Calculated mean nearest-neighbour distance and density are given here for 15 crystals of space group P-43m. The method is PET-MAD-S 1.6, and the program is UPET. Unlike the other columns, the mean atomic mass follows directly from the formula.

| crystal | mean nearest-neighbour distance (Å) | density (g/cm³) | mean atomic mass (u) |
|---|---|---|---|
| LiAlH4 | 1.660 | 1.0 | 6 |
| LiPF4 | 1.838 | 2.4 | 19 |
| Si7C | 2.121 | 2.5 | 26 |
| AlB3N4 | 1.638 | 3.4 | 14 |
| Si5Sn3 | 2.475 | 4.1 | 62 |
| Si3As4 | 2.404 | 4.2 | 55 |
| Sc3InN4 | 2.118 | 4.3 | 38 |
| Na5Ag3Se4 | 2.834 | 4.4 | 63 |
| GaIn3P4 | 2.452 | 4.6 | 67 |
| Si3Sn5 | 2.653 | 4.8 | 85 |
| Zn3CdSe4 | 2.487 | 5.4 | 78 |
| GaIn3As4 | 2.544 | 5.5 | 89 |
| GaIn3Sb4 | 2.740 | 5.6 | 113 |
| Zn4SeO3 | 2.060 | 5.8 | 49 |
| GaIn3Bi4 | 2.830 | 7.1 | 156 |

Of the crystals in the table, Na5Ag3Se4 has the largest mean nearest-neighbour distance, at 2.834 Å. The smallest mean nearest-neighbour distance belongs to AlB3N4, at 1.638 Å. Where the mean atomic mass is higher, the mean nearest-neighbour distance is usually larger too. Compare GaIn3As4 with Na5Ag3Se4. The mean atomic mass of GaIn3As4 is higher: 89 u against 63 u. The mean nearest-neighbour distance of GaIn3As4 is smaller: 2.544 Å against 2.834 Å. In the series GaIn3P4 2.452 Å, GaIn3As4 2.544 Å, GaIn3Sb4 2.740 Å, GaIn3Bi4 2.830 Å, one element moves down a group. The mean nearest-neighbour distance grows with every step.